**Calculated change in volume per atom and distance to the site's neighbours of point defects in crystals that contain carbon**

I ran SevenNet-0 calculations in SevenNet for 18 point defects in crystals that contain carbon, and the table below gives the change in volume per atom and distance to the site's neighbours that came out of them.

\begin{tabular}{lrrrr}
\hline
crystal & crystal structure & defect & change in volume (\%) & mean distance to neighbours (Å) \\
\hline
SiGeSn2C4 & P-4m2 & Ga-doped, cell of 32 atoms & -1.23 & 2.0785 \\
Si2GeC & Cmm2 & 25\% As & -0.06 & 2.4165 \\
HfC & I4/mmm & 6.25\% Sc, +0.5\% biaxial strain in the (001) plane & 0.09 & 2.3477 \\
Ti5TaAl2C4 & P3m1 & 12.5\% Zn & 0.13 & 3.0026 \\
LiC & Immm & Mg-doped, −1\% biaxial strain in the (001) plane, cell of 64 atoms & 0.27 & 2.3491 \\
Hf3CN2 & P2/m & O-doped, cell of 24 atoms & 0.31 & 2.3581 \\
Hf2Ta3NbC6 & Pm & O-doped, cell of 24 atoms & 0.39 & 2.3729 \\
TaC & WC type & B-doped, cell of 36 atoms & 0.81 & 2.3369 \\
Hf3Ti3C2N4 & Cm & Zr-doped, cell of 36 atoms & 1.34 & 2.2574 \\
Re2C & P6\_3/mmc & 6.25\% Ag & 1.62 & 2.3678 \\
Cr2AlC & P6\_3/mmc & Cd-doped, cell of 32 atoms & 1.70 & 2.8286 \\
Rb2PdC2 & P-3m1 & P-doped, −0.75\% biaxial strain in the (0001) plane, cell of 30 atoms & 2.04 & 1.5883 \\
TaNb3C2N2 & Pm & 25\% B & 2.53 & 2.3152 \\
CuBC4N4 & P-43m & In-doped, cell of 40 atoms & 2.87 & 2.1195 \\
Si7SnC8 & R3m & 12.5\% B & 3.05 & 2.0207 \\
Nb3CN2 & P-6m2 & P-doped, cell of 24 atoms & 3.81 & 2.4291 \\
Hf5C2N3 & R-3m & Se-doped, cell of 30 atoms & 4.24 & 2.5458 \\
SiC & zinc blende & 6.25\% Br & 4.89 & 2.3223 \\
\hline
\end{tabular}

- Between the distance to the site's neighbours and the change in volume per atom I can see no clear relation in this table.
- Although the distance to the site's neighbours of O-doped Hf3CN2 (2.3581 Å) is close to that of SiC with 6.25% Br (2.3223 Å), the two crystals are quite far apart in change in volume per atom, with 0.31 % against 4.89 %.
- The distance to the site's neighbours ranges from 1.5883 Å for P-doped Rb2PdC2 up to 3.0026 Å for Ti5TaAl2C4 with 12.5% Zn.